Calculated shear modulus, Debye temperature and bulk modulus of 11 crystals that contain gallium (SevenNet-0, SevenNet).

```
crystal,structure,shear modulus (GPa),elastic Debye temperature (K),bulk modulus (GPa)
Ga4As3P,P-43m,28.9,286.2,64
Al2GaAs3,P3m1,31.6,322.0,65
Ga2Cu2Se3S,I4/mmm,37.7,313.9,81
AlGa3InSb5,Imm2,14.9,181.5,41
NbGa10Mo,R-3,11.1,162.5,86
Al2GaF9,P-3m1,62.9,628.2,114
Ga3InSb2AsP,Cm,18.0,207.7,45
Al2Ga3InSb6,P3m1,15.1,186.0,42
Ga2In2SiO8,C2/m,57.8,472.3,153
GaHO2,Pnma,70.8,611.1,139
ZnCrGaFe,P4mm,44.0,338.5,127
```

Crystals with a higher Debye temperature mostly have a higher shear modulus. The trend does not hold for Al2GaAs3 and Ga2Cu2Se3S. Al2GaAs3 has the higher Debye temperature, 322.0 K against 313.9 K, but its shear modulus is lower, 31.6 GPa against 37.7 GPa. Of all entries, GaHO2 has the highest shear modulus and NbGa10Mo the lowest shear modulus, at 70.8 GPa and 11.1 GPa.